Here you will find 10 point defects in crystals that contain oxygen, each with its gap between filled and empty levels and maximum atomic spin moment. None of these values are measured. They come from PBE calculations run in VASP. The atomic positions and cell shapes were taken from a prior relaxation with PBEsol.

```
crystal    crystal structure                                                               defect  gap between filled and empty levels (eV)  max. spin moment of an atom (μB)
Sr2MnO4               I4/mmm                                     O interstitial, cell of 29 atoms                                     0.426                             2.515
MnSO4                   Cmcm                                                              4.17% N                                     0.184                             4.494
YNbO4                   P2/c                                                              12.5% N                                     0.167                             0.424
Ba2CuBrO2               R-3m                                         Ba vacancy, cell of 23 atoms                                     0.114                             0.256
ScAlO3                   R3c                                                               25% Pb                                     0.081                             0.225
Ge3SnO8                 Immm                           Ge vacancy (site 2 of 2), cell of 35 atoms                                     0.000                             0.475
GaInCu2O4              P-3m1                                           Hg-doped, cell of 32 atoms                                     0.000                             0.088
CaMgO2                  R-3m                                         Mg vacancy, cell of 27 atoms                                     0.000                             0.198
Mg2ZnO3                P-3m1                                         Zn vacancy, cell of 23 atoms                                     0.000                             0.200
PbTiO3                  Pmm2  P-doped, +0.75% biaxial strain in the (100) plane, cell of 30 atoms                                     0.000                             0.230
```

The maximum atomic spin moment ranges from 0.088 μB for Hg-doped GaInCu2O4 to 4.494 μB for MnSO4 with 4.17% N. Across the table, a larger gap between filled and empty levels tends to go with a larger maximum atomic spin moment. ScAlO3 with 25% Pb and the Ge vacancy in Ge3SnO8 go against this tendency. ScAlO3 with 25% Pb has the larger gap between filled and empty levels of the two (0.081 eV against 0.000 eV), yet its maximum atomic spin moment (0.225 μB) is smaller than that of the Ge vacancy in Ge3SnO8 (0.475 μB).